Here we present mean nearest-neighbour distance, band gap and density for 17 crystals of space group C2 that contain carbon, all calculated with PBEsol in the unnamed plane-wave code.

```
crystal       mean nearest-neighbour distance (Å)  band gap (eV)  density (g/cm³)
K4TiCO6                                    1.8874            3.7            2.646
Si3CO8                                     1.5217            5.8            2.651
Li4ZrCO6                                   1.6919            4.3            2.906
SiC3O8                                     1.3897            6.6            3.079
TiC3O8                                     1.4106            2.6            3.314
GeC3O8                                     1.4035            4.2            3.698
SnC3O8                                     1.4213            2.9            4.158
Sn3CO8                                     1.7631            1.1            5.547
Nb6Si2CO3                                  2.2641            0.0            7.318
Fe5NiC2                                    1.8759            0.0            7.865
Ni5PdC2                                    1.8819            0.0            8.729
Ni3Pd3C2                                   1.9298            0.0            9.641
NiPd5C2                                    1.9770            0.0           10.377
HfNbCN                                     2.2146            0.0           10.944
AuPd5C2                                    2.0527            0.0           11.876
Pd5PtC2                                    2.0423            0.0           12.101
Hf6Ta2Si2GeC                               2.6032            0.0           13.021
```

- The mean nearest-neighbour distance and the band gap broadly move in opposite directions: where the mean nearest-neighbour distance is larger, the band gap is mostly smaller.
- For K4TiCO6 and Sn3CO8 the pattern is reversed: K4TiCO6 leads in mean nearest-neighbour distance (1.8874 Å against 1.7631 Å), yet its band gap is larger (3.7 eV against 1.1 eV).
- We see the same departure for Li4ZrCO6 compared with TiC3O8. The mean nearest-neighbour distance is larger for Li4ZrCO6 (1.6919 Å against 1.4106 Å), yet the band gap is larger for Li4ZrCO6 (4.3 eV against 2.6 eV).